This table gives calculated values, not measured ones: the surface energy, mean nearest-neighbour distance and density of states near the Fermi level of 13 films with (010) faces, obtained with PBEsol in Quantum ESPRESSO.

```
crystal       crystal structure    film  surface energy (J/m²)  mean nearest-neighbour distance (Å)  DOS within 0.2 eV of the Fermi level (states/eV per atom)
TiIrO4(010)              P2_1/c   4.6 Å                    1.5                               1.8444                                                       0.81
TiO(010)                   C2/m   8.3 Å                    1.4                               2.0004                                                       0.40
Ag3O4(010)               P2_1/c  13.8 Å                    1.0                               2.0183                                                       0.57
ZrTi3N4(010)               C2/m   7.6 Å                    2.9                               2.0221                                                       0.51
Hf2W2N5(010)               C2/m   6.4 Å                    1.5                               2.0504                                                       0.34
ZrHfCN(010)              P2_1/m   6.5 Å                    3.4                               2.1336                                                       0.48
NiSi(010)                  Pmmn   8.1 Å                    1.9                               2.2983                                                       0.32
NiPdSi2(010)             Pmc2_1  11.7 Å                    2.0                               2.3252                                                       0.47
NiPtRu2(010)                 Cm   6.6 Å                    2.9                               2.5060                                                       1.68
PtIr3(010)                 Pmmn   7.7 Å                    3.0                               2.6501                                                       1.36
NbW2Mo2(010)               Fmm2   9.0 Å                    3.2                               2.6802                                                       0.83
TaW3(010)                  Cmmm   9.0 Å                    3.4                               2.7045                                                       0.69
Nb2W3(010)                 Fmmm   9.0 Å                    3.1                               2.7103                                                       0.77
```

The 3 crystals that contain oxygen have a mean surface energy of 1.3 J/m², the others a mean of 2.7 J/m². Crystals with a higher surface energy mostly have a larger mean nearest-neighbour distance as well. Counter to this tendency, the mean nearest-neighbour distance of ZrHfCN(010) (2.1336 Å) is smaller than that of PtIr3(010) (2.6501 Å), even though the surface energy of ZrHfCN(010) is higher (3.4 J/m² vs 3.0 J/m²). Another exception involves ZrTi3N4(010) and NiSi(010). The surface energy of ZrTi3N4(010) is higher than that of NiSi(010), at 2.9 J/m² versus 1.9 J/m², but its mean nearest-neighbour distance of 2.0221 Å is smaller than the 2.2983 Å of NiSi(010).